### Formation energy and band gap of crystals that contain oxygen from calculation

The formation energy and band gap in this table belong to 9 crystals that contain oxygen and result from calculations with LDA in CP2K. The column with the mean atomic mass follows from the formula and does not depend on the calculations.

| crystal | structure | formation energy (eV/atom) | mean atomic mass (u) | band gap (eV) |
|---|---|---|---|---|
| ZrO2 | Pbca | −3.8305 | 41.07 | 3.5 |
| PbTiO3 | I4/m | −2.5774 | 60.61 | 2.0 |
| ScInCdO4 | R3m | −2.3049 | 48.03 | 1.3 |
| Mg4CdHgO6 | P2/m | −2.1039 | 42.18 | 1.1 |
| Ti2Al3N3O4 | I-4m2 | −1.7119 | 23.56 | 0.0 |
| ZnCdC2O6 | R-3 | −1.6093 | 29.78 | 3.3 |
| InCuSnO4 | Imma | −1.3648 | 51.58 | 0.0 |
| ZnCu3O4 | P4mm | −0.7265 | 40.00 | 0.0 |
| As2Se2O | P4/nmm | −0.3434 | 64.76 | 0.0 |

The formation energy and the band gap mostly move in opposite directions: where the formation energy is higher, the band gap is usually smaller. ZnCdC2O6 does not fit this tendency: its formation energy is higher than that of ScInCdO4 (−1.6093 eV/atom against −2.3049 eV/atom), yet its band gap is larger, 3.3 eV against 1.3 eV. Band gaps from LDA usually come out smaller than measured ones.